# Table of band gap, formation energy and volume per atom for crystals of space group R32

What follows is a table of band gap, formation energy and volume per atom for 13 crystals of space group R32, computed with PBE in the unnamed code. The mean atomic mass is fixed by the formula, so it is not something the calculations produced.

```
crystal    band gap (eV)  mean atomic mass (u)  formation energy (eV/atom)  volume per atom (Å³)
Zr3W3Bi2            0.00                155.39                        0.28                20.141
Zr3Mn3Bi2           0.00                107.06                        0.09                19.874
Zr3Te2S             0.00                 93.49                       -1.05                22.230
LaTi2BiO6           0.00                 53.96                       -2.60                12.428
Sr3LaSi8            0.00                 52.20                       -0.38                23.280
SrGeS3              0.00                 51.29                       -0.75                24.380
GaIn3O6             1.06                 51.02                       -1.55                12.432
KLiTa2O6            2.55                 50.39                       -2.61                12.335
LuAlO3              4.06                 49.99                       -3.08                11.288
LaYGa2O6            3.53                 46.33                       -2.62                11.773
Sr3CaSi8            0.00                 43.97                       -0.36                23.072
ScGaO3              3.71                 32.54                       -2.61                11.000
Sc4S3O3             1.38                 32.40                       -2.51                16.105
```

As a rough guide, the crystals whose formation energy is higher are mostly the ones whose band gap is smaller. Compare GaIn3O6 with LaTi2BiO6: the formation energy is -1.55 eV/atom for GaIn3O6 and -2.60 eV/atom for LaTi2BiO6, so GaIn3O6 has the higher formation energy. Even so, its band gap of 1.06 eV is larger than the 0.00 eV of LaTi2BiO6.

The formation energy ranges from -3.08 eV/atom for LuAlO3 up to 0.28 eV/atom for Zr3W3Bi2. Averaged over the 7 crystals that contain oxygen, the formation energy is -2.51 eV/atom. For the remaining crystals the mean is -0.36 eV/atom.

PBE usually gives volumes slightly larger than measured ones, and so densities slightly too low. These calculations say nothing about whether every one of these crystals can be synthesised, and some exist only on paper.